The values in the following table, the mean nearest-neighbour distance, work function, density of states near the Fermi level and surface energy of 9 films with (100) faces, were obtained from LDA calculations in the unnamed plane-wave code.

| crystal | crystal structure | film | mean nearest-neighbour distance (Å) | work function (eV) | DOS within 0.2 eV of the Fermi level (states/eV per atom) | surface energy (J/m²) |
|---|---|---|---|---|---|---|
| La3Sn7(100) | Cmmm | 6.8 Å | 3.151 | 3.9 | 0.67 | 1.0 |
| TiAg(100) | P4/nmm | 5.7 Å | 2.679 | 4.0 | 1.10 | 2.0 |
| Ti5WC6(100) | C2/m | 12.8 Å | 2.083 | 4.4 | 0.24 | 2.1 |
| ThPd2Si2(100) | I4/mmm | 4.2 Å | 2.506 | 4.5 | 0.61 | 1.9 |
| WMoSi4(100) | Cmmm | 4.5 Å | 2.505 | 4.5 | 0.75 | 2.5 |
| YIr2Si2(100) | I4/mmm | 12.0 Å | 2.478 | 4.6 | 0.51 | 2.5 |
| NiGe(100) | Pnma | 7.9 Å | 2.322 | 4.9 | 0.55 | 2.2 |
| Co3Pd2PtO6(100) | C2/m | 19.0 Å | 1.860 | 5.7 | 0.36 | 2.5 |
| TiIrO4(100) | Cmmm | 12.7 Å | 1.901 | 6.1 | 0.46 | 1.7 |

The highest density of states near the Fermi level belongs to TiAg(100) (1.10 states/eV per atom) and the lowest to Ti5WC6(100) (0.24 states/eV per atom). Crystals with a higher density of states near the Fermi level tend to have a larger mean nearest-neighbour distance as well. TiAg(100) and La3Sn7(100) provide a counterexample. The density of states near the Fermi level of TiAg(100) is higher (1.10 states/eV per atom against 0.67 states/eV per atom), but the mean nearest-neighbour distance of TiAg(100) is smaller (2.679 Å against 3.151 Å).